For 13 crystals of space group R3m, the minimum optical phonon frequency, shear modulus and elastic constant C13 were calculated with PET-MAD-S 1.6+D3(BJ). The calculations were done in UPET. The table shows the results.

| crystal | min. optical phonon at Γ (cm⁻¹) | shear modulus (GPa) | C13 (GPa) |
|---|---|---|---|
| Zn2Cd2SeS3 | 32.65 | 21.1 | 44.1 |
| TiSi4C5 | 121.17 | 136.8 | 63.8 |
| Al2SbAs | 59.74 | 32.1 | 32.2 |
| Cd3Hg2Te5 | 12.73 | 10.0 | 29.1 |
| YSc2Al2N5 | 122.09 | 151.9 | 76.9 |
| GaIn4N5 | 52.83 | 57.6 | 88.5 |
| MgZn4Se2S3 | 38.20 | 28.5 | 40.8 |
| GaCuTeS | 53.10 | 27.9 | 31.1 |
| InSbSe3 | 44.29 | 14.1 | 20.9 |
| BiSbTe3 | 43.94 | 16.0 | 19.1 |
| Zn2Cd3Te5 | 21.06 | 16.4 | 28.1 |
| ZnSnSe2 | 39.70 | 18.0 | 8.8 |
| ScInN2 | 106.30 | 47.9 | 85.5 |

The table spans values of the minimum optical phonon frequency from 12.73 cm⁻¹ to 122.09 cm⁻¹. The top value is found for YSc2Al2N5. The bottom value is found for Cd3Hg2Te5. Most crystals with a higher shear modulus also show a higher minimum optical phonon frequency. This does not have to hold for every pair.

The trend does not hold for Zn2Cd2SeS3 and InSbSe3. Zn2Cd2SeS3 has a shear modulus of 21.1 GPa, while InSbSe3 has 14.1 GPa. However, Zn2Cd2SeS3 has a minimum optical phonon frequency of 32.65 cm⁻¹, which is lower than the 44.29 cm⁻¹ of InSbSe3. Likewise, GaIn4N5 and Al2SbAs go against the tendency. The shear modulus is higher for GaIn4N5 (57.6 GPa) than for Al2SbAs (32.1 GPa). The minimum optical phonon frequency of GaIn4N5 (52.83 cm⁻¹) is nevertheless lower than that of Al2SbAs (59.74 cm⁻¹). I split the table into two groups. The 3 crystals that contain nitrogen have a mean minimum optical phonon frequency of 93.74 cm⁻¹. For the rest, the mean is 46.66 cm⁻¹.